**Lattice parameter c and Fermi velocity of crystals with the wurtzite structure**

The table lists the lattice parameter c and Fermi velocity of 6 crystals with the wurtzite structure, calculated with rev-vdW-DF2 in VASP. Mean atomic mass is derived from composition and is not a calculated result.

| crystal | c (Å) | mean atomic mass (u) | mean Fermi velocity (×10⁵ m/s) |
|---|---|---|---|
| HgF | 8.221 | 110 | 6.777 |
| CuO | 5.383 | 40 | 2.224 |
| CuSe | 6.642 | 71 | 4.738 |
| CuS | 6.253 | 48 | 4.273 |
| NiSe | 6.576 | 69 | 3.725 |
| HS | 6.810 | 17 | 6.112 |

As a rule, the Fermi velocity is higher where the lattice parameter c is larger. NiSe is an exception: its lattice parameter c is larger than that of CuS (6.576 Å against 6.253 Å), yet its Fermi velocity is lower (3.725 ×10⁵ m/s against 4.273 ×10⁵ m/s). The lattice parameter c ranges from 5.383 Å for CuO to 8.221 Å for HgF. In the series CuO 5.383 Å, CuS 6.253 Å, CuSe 6.642 Å, one element moves down its group and the lattice parameter c rises at each step. The 3 crystals that contain copper have a mean lattice parameter c of 6.093 Å, the others one of 7.202 Å.